# Films that contain cadmium: electron affinity, minimum direct gap and ionisation energy

Here we collect 13 films that contain cadmium. For each one the table gives the electron affinity, minimum direct gap and ionisation energy, calculated with SCAN using VASP. All structures used here were first relaxed with r2SCAN.

| crystal | crystal structure | film | electron affinity (eV) | minimum direct gap (eV) | ionisation energy (eV) |
|---|---|---|---|---|---|
| CdPb4Te4S(11-20) | R3m | 4.4 Å | 3.66 | 1.45 | 5.030 |
| CdSnAs2(110) | I-42d | 8.6 Å | 4.35 | 0.90 | 5.125 |
| CdGeAs2(110) | I-42d | 8.6 Å | 4.44 | 0.98 | 5.179 |
| Cd2HgTe2S(010) | Imm2 | 8.9 Å | 4.26 | 1.09 | 5.348 |
| CaCd2C3N6(010) | C2/m | 5.3 Å | 2.73 | 2.81 | 5.389 |
| Cd2HgTe2Se(11-20) | P3m1 | 6.8 Å | 4.22 | 1.22 | 5.449 |
| CdTe(11-20) | wurtzite | 11.5 Å | 3.83 | 1.74 | 5.572 |
| Cd2TeSe(11-20) | P3m1 | 8.9 Å | 4.01 | 1.81 | 5.815 |
| Cd3SeS2(100) | Imm2 | 8.4 Å | 4.26 | 1.92 | 6.179 |
| CdS(110) | zinc blende | 8.2 Å | 4.25 | 2.04 | 6.286 |
| MgCd2S3(010) | Imm2 | 18.4 Å | 4.23 | 2.33 | 6.562 |
| Cd2Sn3O8(110) | C2/m | 10.9 Å | 5.56 | 1.45 | 7.002 |
| V2CdO6(010) | C2/m | 7.2 Å | 4.71 | 3.11 | 7.781 |

If you compare pairs of crystals, the one with the higher ionisation energy mostly also has the larger minimum direct gap. Compare Cd2Sn3O8(110) with CaCd2C3N6(010): Cd2Sn3O8(110) has a higher ionisation energy (7.002 eV versus 5.389 eV), and still its minimum direct gap of 1.45 eV is smaller than the 2.81 eV of CaCd2C3N6(010). Cd2HgTe2S(010) and CaCd2C3N6(010) have nearly the same ionisation energy (5.348 eV and 5.389 eV), but their minimum direct gap differs clearly: 1.09 eV against 2.81 eV.